**Computed formation energy, effective electron mass and volume per atom for crystals of three elements**

The following table holds calculated formation energy, effective electron mass and volume per atom for 7 crystals of three elements. Quantum ESPRESSO 7.5 was used with rev-vdW-DF2 for all of them.

| crystal | formation energy (eV/atom) | electron mass (mₑ) | volume per atom (Å³) |
|---|---|---|---|
| AlB3N4 (Pm) | -1.08 | 0.673 | 7.6 |
| SnICl (Pnma) | -1.01 | 0.455 | 31.4 |
| Pb2TeSe (Pmn2_1) | -0.47 | 0.142 | 32.2 |
| Mo2Te3Se (P3m1) | -0.32 | 0.524 | 24.3 |
| Bi2TeSe2 (R-3m) | -0.30 | 0.116 | 30.8 |
| InBN2 (P-62m) | -0.14 | 0.269 | 12.5 |
| Ga2InN3 (P6_3/mcm) | 0.05 | 0.125 | 17.0 |

As a rule, a higher formation energy goes with a smaller effective electron mass in this table. The tendency does not hold for Mo2Te3Se and SnICl. The formation energy of Mo2Te3Se is -0.32 eV/atom, that of SnICl is -1.01 eV/atom. The effective electron mass of Mo2Te3Se is 0.524 mₑ, that of SnICl is 0.455 mₑ, so it is larger for Mo2Te3Se.